Calculated band gap and ionisation energy of films with (11-20) faces

Below are 11 films with (11-20) faces with their band gap and ionisation energy. All values are calculated, with PW91 in SIESTA 5.4.2. The crystal structures come from an earlier relaxation with PBEsol.

| crystal | crystal structure | film | band gap (eV) | ionisation energy (eV) |
|---|---|---|---|---|
| MgZnCd2S4(11-20) | P3m1 | 4.0 Å | 3.076 | 6.4 |
| Cd4HgTe5(11-20) | R3m | 9.2 Å | 1.463 | 5.1 |
| Ga2AsN(11-20) | P3m1 | 5.4 Å | 0.609 | 5.0 |
| Sc2O3(11-20) | R3m | 8.5 Å | 4.036 | 5.1 |
| K4ZnAsP(11-20) | R3m | 11.3 Å | 0.695 | 2.3 |
| VGaC2(11-20) | P6_3mc | 5.0 Å | 0.349 | 4.3 |
| Mg3HgTe3S(11-20) | P3m1 | 11.1 Å | 1.787 | 5.3 |
| KNaI2(11-20) | R-3m | 4.7 Å | 4.038 | 5.4 |
| ZnSnSbAs(11-20) | R3m | 10.6 Å | 0.422 | 4.8 |
| HgCdSe2(11-20) | P3m1 | 8.7 Å | 1.373 | 5.6 |
| Si(11-20) | P6_3/mmc | 5.7 Å, H-capped | 2.250 | 5.3 |

Of the crystals listed, KNaI2(11-20) has the largest band gap (4.038 eV) and VGaC2(11-20) the smallest band gap (0.349 eV). As a rule, the band gap and the ionisation energy rise together in this table, though not in every case. The tendency does not hold for Sc2O3(11-20) and HgCdSe2(11-20). The band gap of Sc2O3(11-20) is larger (4.036 eV against 1.373 eV), but its ionisation energy (5.1 eV) is lower than that of HgCdSe2(11-20) (5.6 eV). Averaged over the 3 crystals that contain arsenic, the band gap is 0.575 eV. For the rest it is 2.296 eV.